## Calculated minimum direct gap and ionisation energy for a set of films with (010) faces

For each of 7 films with (010) faces, we calculated the minimum direct gap and ionisation energy with HISS+SOC, using the unnamed code. The structures were not relaxed with the method used for these calculations. They come from an earlier relaxation with HSE06.

| crystal | crystal structure | film | minimum direct gap (eV) | ionisation energy (eV) |
|---|---|---|---|---|
| SrAgBiSe3(010) | P2_1/m | 6.3 Å | 1.34 | 5.36 |
| Ag2SnTe2Se(010) | Cmc2_1 | 20.1 Å | 0.95 | 5.41 |
| TaGaO4(010) | P2/c | 16.7 Å | 5.84 | 9.46 |
| NbGaO4(010) | P2/c | 11.1 Å | 5.20 | 9.23 |
| HfO2(010) | Pnma | 4.9 Å | 7.17 | 9.26 |
| YS2(010) | C2/m | 4.3 Å | 3.56 | 6.39 |
| Sr2ZnBiP(010) | P2_1/m | 8.9 Å | 1.25 | 4.23 |

There is a general trend for the minimum direct gap and the ionisation energy to rise together, although it does not hold for every crystal. Compare SrAgBiSe3(010) and Ag2SnTe2Se(010). The minimum direct gap of SrAgBiSe3(010) (1.34 eV) is larger than that of Ag2SnTe2Se(010) (0.95 eV), but the ionisation energy of SrAgBiSe3(010) (5.36 eV) is lower than that of Ag2SnTe2Se(010) (5.41 eV).

The 3 crystals that contain oxygen have a mean minimum direct gap of 6.07 eV, compared with 1.77 eV for the rest. Ag2SnTe2Se(010) and HfO2(010) mark the lower and upper limits of the minimum direct gap, with 0.95 eV and 7.17 eV respectively.